# Results for crystals of space group P-3m1: volumes per atom

The following table holds volumes per atom of 8 crystals of space group P-3m1, as computed with MACE-MPA-0 in MACE. The mean atomic mass follows from the formula of each crystal and is no output of the calculations.

```
crystal,volume per atom (Å³),mean atomic mass (u)
CoCu2Au3Sn6,21.1,124.10
PdPtS2,16.9,91.41
Hf4W2BN,16.0,138.31
Ru3Mo2,14.7,99.02
MnMoP2,13.2,53.21
Nb8Al2C3N3,12.9,54.70
CoRu,12.6,80.00
Fe3Co2Ni,11.7,57.35
```

The table shows the volume per atom mostly following the mean atomic mass: higher mean atomic mass, larger volume per atom. Compare CoRu with MnMoP2: the mean atomic mass of CoRu is higher (80.00 u against 53.21 u), and still its volume per atom is smaller, at 12.6 Å³ against 13.2 Å³. CoCu2Au3Sn6 has the largest volume per atom in the table, at 21.1 Å³, and Fe3Co2Ni the smallest, at 11.7 Å³.